Using the unnamed code with r2SCAN, we computed the band gap and birefringence for a set of 6 crystals of space group R3m, listed in the table that follows. All calculations start from structures relaxed earlier with PBEsol. The mean atomic mass listed for each crystal is fixed by its formula and is not an outcome of the calculations.

```
crystal  mean atomic mass (u)  band gap (eV)  birefringence, extraordinary less ordinary index
GaAlN2                   31.2           3.20                                              0.00
Ca2ClF3                  28.8           6.71                                             -0.01
ZrSi2N4                  29.1           2.58                                              0.24
Pb2ClF3                  84.5           4.38                                              0.02
Sr2ClF3                  44.6           6.64                                             -0.01
Ba2ClF3                  61.2           6.63                                             -0.01
```

On the whole, the birefringence and the band gap run against each other: where the birefringence is higher, the band gap tends to be smaller. An exception to this trend shows up with Pb2ClF3 and GaAlN2. Although Pb2ClF3 has the higher birefringence of the two (0.02 against 0.00), its band gap is larger, at 4.38 eV against 3.20 eV.